This table lists the volume per atom, elastic constant C33 and longitudinal speed of sound of 7 crystals that contain beryllium. All values were calculated with LDA in GPAW.

| crystal | volume per atom (Å³) | C33 (GPa) | longitudinal speed of sound (km/s) |
|---|---|---|---|
| TaBeSi (P6_3/mmc) | 12.35 | 332.8 | 6.18 |
| TiBeSi (P6_3/mmc) | 12.09 | 195.8 | 8.84 |
| Be2CuAs2 (P-3m1) | 13.74 | 186.9 | 5.24 |
| Be2CdS3 (I-4m2) | 16.74 | 145.5 | 6.21 |
| BeHgS2 (P-4m2) | 18.62 | 127.1 | 4.52 |
| BeCd2Se3 (I-4m2) | 23.11 | 95.2 | 4.12 |
| BeCd2Te2S (I-4m2) | 25.67 | 83.5 | 3.98 |

The largest volume per atom belongs to BeCd2Te2S (25.67 Å³). The smallest volume per atom belongs to TiBeSi (12.09 Å³). The volume per atom and the elastic constant C33 mostly move in opposite directions here. Where the volume per atom is larger, the elastic constant C33 is usually lower. The tendency does not always hold. For TaBeSi the volume per atom is 12.35 Å³, for TiBeSi it is 12.09 Å³. The elastic constant C33 of TaBeSi is 332.8 GPa, which is higher than the 195.8 GPa of TiBeSi.